# Computed density of states near the Fermi level and Fermi velocity for a set of crystals that contain ruthenium

We calculate the density of states near the Fermi level and Fermi velocity of 15 crystals that contain ruthenium with WC, using FLEUR MaX-R8.1, and collect the results in the table below. A separate PBE relaxation fixed the crystal structures before this step. Unlike the other columns, the mean atomic mass comes from the chemical formula, not from a calculation.

| crystal | structure | DOS within 0.2 eV of the Fermi level (states/eV per atom) | mean atomic mass (u) | mean Fermi velocity (×10⁵ m/s) |
|---|---|---|---|---|
| Al2NiRu | P4/mmm | 0.352 | 53 | 5.28 |
| RuSi2 | fluorite | 0.772 | 52 | 5.38 |
| AlRu | CsCl type | 0.810 | 64 | 5.49 |
| PtRu2 | I4/mmm | 0.905 | 132 | 5.31 |
| IrRu | P4/mmm | 0.931 | 147 | 6.69 |
| TaCoRhRu | Pmmm | 0.949 | 111 | 3.70 |
| AlRu2W | Heusler | 1.028 | 103 | 2.46 |
| RhRu | C2/m | 1.175 | 102 | 4.99 |
| Ni2RuSi | Heusler | 1.197 | 62 | 1.72 |
| LiTlRu2 | I4/mmm | 1.333 | 103 | 3.68 |
| NiPtRu2 | P-6m2 | 1.336 | 114 | 2.96 |
| Ni2RuGe | Heusler | 1.344 | 73 | 1.68 |
| MnRu | Cmmm | 1.407 | 78 | 3.29 |
| NiRu | P4/mmm | 1.431 | 80 | 3.58 |
| Co3Ru | Cmmm | 1.588 | 69 | 2.66 |

Sort the table by Fermi velocity, and the density of states near the Fermi level mostly decreases along it. Compare NiRu and Ni2RuSi: the Fermi velocity is 3.58 ×10⁵ m/s for NiRu and 1.72 ×10⁵ m/s for Ni2RuSi, while the density of states near the Fermi level is 1.431 states/eV per atom and 1.197 states/eV per atom. So NiRu has the higher Fermi velocity but a higher density of states near the Fermi level. With Fermi velocities of 5.28 ×10⁵ m/s and 5.31 ×10⁵ m/s, Al2NiRu and PtRu2 are close in Fermi velocity, yet their densities of states near the Fermi level (0.352 states/eV per atom against 0.905 states/eV per atom) are clearly apart.